**Table of product of resistivity and mean free path, Drude plasma energy, density of states near the Fermi level and phonon-limited resistivity at 300 K for crystals that contain tungsten**

For 15 crystals that contain tungsten, the product of resistivity and mean free path, Drude plasma energy, density of states near the Fermi level and phonon-limited resistivity at 300 K were calculated with r2SCAN using the unnamed plane-wave code, and the results are collected in the table below.

| crystal | structure | resistivity × mean free path (×10⁻¹⁶ Ω m²) | Drude plasma energy (eV) | DOS within 0.2 eV of the Fermi level (states/eV per atom) | resistivity from phonons at 300 K (μΩ cm) |
|---|---|---|---|---|---|
| Nb3W | Fm-3m | 4.907 | 8.604 | 1.065 | 11.2 |
| ReW | CsCl type | 5.112 | 8.755 | 0.809 | 19.0 |
| VW | CsCl type | 5.675 | 7.819 | 0.819 | 7.9 |
| Nb2W | I4/mmm | 5.845 | 7.536 | 0.955 | 12.0 |
| VW2N3 | R32 | 6.712 | 6.261 | 0.518 | 17.9 |
| NbW | CsCl type | 6.936 | 8.208 | 0.603 | 4.7 |
| WMo2 | P-3m1 | 7.363 | 7.896 | 0.495 | 5.5 |
| CoW | P4/mmm | 7.797 | 6.600 | 0.508 | 7.0 |
| W2C | Pnnm | 7.987 | 6.386 | 0.483 | 22.2 |
| TaW2Mo3 | P4/mmm | 8.611 | 6.998 | 0.469 | 4.9 |
| PtWGe2 | Heusler | 15.564 | 5.139 | 0.239 | 14.7 |
| WMoGeC | P3m1 | 15.986 | 4.033 | 0.335 | 24.0 |
| TaWSi2Ge2 | Amm2 | 17.529 | 4.452 | 0.232 | 13.9 |
| Al5W | R32 | 18.089 | 4.393 | 0.246 | 18.3 |
| TiNbAlW | P4mm | 23.262 | 2.706 | 0.530 | 56.1 |

There is a broad tendency for a larger product of resistivity and mean free path to go with a lower density of states near the Fermi level. Compare TiNbAlW with TaW2Mo3: the former has the larger product of resistivity and mean free path, at 23.262 ×10⁻¹⁶ Ω m² against 8.611 ×10⁻¹⁶ Ω m², but its density of states near the Fermi level of 0.530 states/eV per atom is higher than the 0.469 states/eV per atom of TaW2Mo3. The highest density of states near the Fermi level in the table belongs to Nb3W, at 1.065 states/eV per atom, and the lowest to TaWSi2Ge2, at 0.232 states/eV per atom. For the 3 entries that contain germanium, the mean density of states near the Fermi level comes to 0.269 states/eV per atom. For all other entries it is 0.625 states/eV per atom.